Each row is one of 12 crystals that contain gallium. The columns give the mean nearest-neighbour distance and elastic constant C44. These were calculated in SevenNet 0.13.0 with SevenNet-l3i5+D3(BJ).

```
crystal             mean nearest-neighbour distance (Å)  C44 (GPa)
Ga3InS4 (P3m1)                                     2.39          4
Ga4Te2SeS (P3m1)                                   2.51          6
Ga3In2As4N (R3m)                                   2.35         18
LiGaSe2 (I-42d)                                    2.44         23
GaInCu2O4 (P-6m2)                                  1.91         25
GaCu2BSe4 (I-4)                                    2.20         30
Zn3AlGaO6 (R3m)                                    1.95         43
Ga2InN3 (P6_3mc)                                   1.98         60
Y2AlGa3In2O12 (R3)                                 2.03         66
ScAlGa2O6 (R3)                                     1.93         84
GaInB2N4 (P-42m)                                   1.74        112
GaN (zinc blende)                                  1.96        134
```

The mean nearest-neighbour distance and the elastic constant C44 tend to move in opposite directions. A larger mean nearest-neighbour distance mostly goes with a lower elastic constant C44. One exception is Y2AlGa3In2O12. It has a larger mean nearest-neighbour distance than GaInCu2O4 (2.03 Å against 1.91 Å), but a higher elastic constant C44 (66 GPa against 25 GPa). Compare Zn3AlGaO6 (mean nearest-neighbour distance 1.95 Å) with GaN (mean nearest-neighbour distance 1.96 Å). The mean nearest-neighbour distance is nearly the same. The elastic constant C44 is not: 43 GPa against 134 GPa.